**Table of band gap and effective hole mass for crystals that contain selenium**

Using GPAW, I obtained the band gap and effective hole mass of 17 crystals that contain selenium at the GLLB-SC level. These calculated values are listed in the table. For the geometries, I used structures relaxed beforehand with a different method, r2SCAN+rVV10. I obtained the mean atomic mass from the chemical formula alone, not from the calculations.

| crystal | mean atomic mass (u) | band gap (eV) | hole mass (mₑ) |
|---|---|---|---|
| B2Se3 (R-3c) | 52 | 1.90 | 0.456 |
| Se2C (Pa-3) | 57 | 3.63 | 1.260 |
| Ge4Se3S (Pm) | 70 | 1.63 | 1.251 |
| ZrSn2Se3S3 (Cm) | 74 | 1.06 | 0.459 |
| GeSnSeS (Pm) | 76 | 1.13 | 0.513 |
| ScGe2SbSe5 (P3m1) | 79 | 1.08 | 0.775 |
| Ge4Te2SeS (Pm) | 82 | 0.81 | 0.239 |
| HfSn2Se3S3 (Cm) | 83 | 1.10 | 0.555 |
| Ge2TeSe (P2_1/m) | 88 | 0.96 | 0.583 |
| Ge2TeSe (Pmc2_1) | 88 | 1.05 | 0.554 |
| W2Mo2Se7S (P3m1) | 95 | 0.80 | 1.284 |
| Mo4Te5SeS2 (Cm) | 97 | 0.70 | 1.724 |
| Mo4Te5Se2S (Cm) | 101 | 0.70 | 1.565 |
| Mo4Te5Se3 (Cm) | 105 | 0.98 | 1.750 |
| WMoTeSe3 (Cm) | 107 | 1.32 | 1.113 |
| ScGeBi3Se7 (P3m1) | 108 | 1.29 | 0.513 |
| Bi3SbTe5Se (Cm) | 147 | 0.73 | 0.167 |

The calculated effective hole mass is smallest for Bi3SbTe5Se, with 0.167 mₑ, and largest for Mo4Te5Se3, with 1.750 mₑ. In this table I find no clear relation between the effective hole mass and the mean atomic mass. Splitting the table, the 5 crystals that contain molybdenum average 1.487 mₑ in effective hole mass, while the others average 0.610 mₑ.